## Computed effective electron mass and minimum direct gap across crystals of three elements

For 11 crystals of three elements, effective electron mass and minimum direct gap were calculated with SIESTA 5.4.2 at the vdW-DF level, and the results are collected below. Relaxation of the structures had been done with PBE+D3(BJ) before this step. Mean atomic masses were taken from the formulas, not from the calculations.

```
crystal,electron mass (mₑ),minimum direct gap (eV),mean atomic mass (u)
ZnSiO3 (C2/m),0.37,3.5,28.3
MgZrO3 (P4mm),0.46,3.0,32.7
MgGeO3 (P4mm),0.24,2.4,29.0
CdSiO3 (C2/m),0.35,2.3,37.7
Al4PN3 (P-6m2),0.23,1.7,22.6
ZnSn5O6 (Pmm2),0.44,1.6,62.9
CdSn5O6 (Cm),0.45,1.3,66.8
HgSiO3 (C2/m),0.31,1.0,55.3
AlInO3 (R3m),0.22,0.9,38.0
In2SeS (P-3m1),0.11,0.6,85.2
CdB2I8 (P-3m1),0.71,0.6,104.5
```

Among these crystals, CdB2I8 has the largest effective electron mass (0.71 mₑ) and In2SeS the smallest (0.11 mₑ). In this table, effective electron mass and mean atomic mass show no clear relation to each other. Along ZnSiO3 0.37 mₑ, CdSiO3 0.35 mₑ, HgSiO3 0.31 mₑ, one element is replaced by the next one down its group, and the effective electron mass goes down at each step.